For 11 films that contain iron, the density of states near the Fermi level and net spin moment per atom were calculated with LDA in GPAW 26.7.0, and the table gathers the results. The structures themselves come from an earlier relaxation with PBEsol.

```json
[
  {"crystal": "FeCo2NiB4(010)", "crystal structure": "–", "film": "8 Å, Ni at the surface", "DOS within 0.2 eV of the Fermi level (states/eV per atom)": 0.7, "net moment per atom (μB)": 0.1},
  {"crystal": "FeSn2(101)", "crystal structure": "I4/mcm", "film": "8.1 Å", "DOS within 0.2 eV of the Fermi level (states/eV per atom)": 0.8, "net moment per atom (μB)": 0.6},
  {"crystal": "AlFe2B2(100)", "crystal structure": "Cmmm", "film": "4.3 Å", "DOS within 0.2 eV of the Fermi level (states/eV per atom)": 0.9, "net moment per atom (μB)": 0.4},
  {"crystal": "TiZnFe2Sb2(110)", "crystal structure": "–", "film": "8 Å, Zn at the surface", "DOS within 0.2 eV of the Fermi level (states/eV per atom)": 1.0, "net moment per atom (μB)": 0.1},
  {"crystal": "TiMnFe2Sb2(110)", "crystal structure": "–", "film": "8 Å, Mn at the surface", "DOS within 0.2 eV of the Fermi level (states/eV per atom)": 1.0, "net moment per atom (μB)": 0.4},
  {"crystal": "TiFeSb(110)", "crystal structure": "–", "film": "8 Å, Ti at the surface", "DOS within 0.2 eV of the Fermi level (states/eV per atom)": 1.0, "net moment per atom (μB)": 0.2},
  {"crystal": "FePt(110)", "crystal structure": "P4/mmm", "film": "5.7 Å", "DOS within 0.2 eV of the Fermi level (states/eV per atom)": 1.1, "net moment per atom (μB)": 1.7},
  {"crystal": "FeCo3(001)", "crystal structure": "–", "film": "8 Å, Fe at the surface", "DOS within 0.2 eV of the Fermi level (states/eV per atom)": 1.2, "net moment per atom (μB)": 1.8},
  {"crystal": "FeSe(10-10)", "crystal structure": "NiAs type", "film": "12.9 Å", "DOS within 0.2 eV of the Fermi level (states/eV per atom)": 1.2, "net moment per atom (μB)": 0.9},
  {"crystal": "CaFe2P2(100)", "crystal structure": "I4/mmm", "film": "3.8 Å", "DOS within 0.2 eV of the Fermi level (states/eV per atom)": 1.2, "net moment per atom (μB)": 0.5},
  {"crystal": "FeCo(001)", "crystal structure": "–", "film": "8 Å, Fe at the surface", "DOS within 0.2 eV of the Fermi level (states/eV per atom)": 1.5, "net moment per atom (μB)": 2.1}
]
```

In most rows, density of states near the Fermi level and net spin moment per atom move together: a higher density of states near the Fermi level usually comes with a larger net spin moment per atom. One pair that goes against it is TiZnFe2Sb2(110) and FeSn2(101). Although TiZnFe2Sb2(110) has the higher density of states near the Fermi level, 1.0 states/eV per atom compared with 0.8 states/eV per atom, its net spin moment per atom of 0.1 μB is smaller than the 0.6 μB of FeSn2(101). Averaged over the 3 crystals that contain titanium, the net spin moment per atom comes to 0.2 μB. For the others it is 1.0 μB.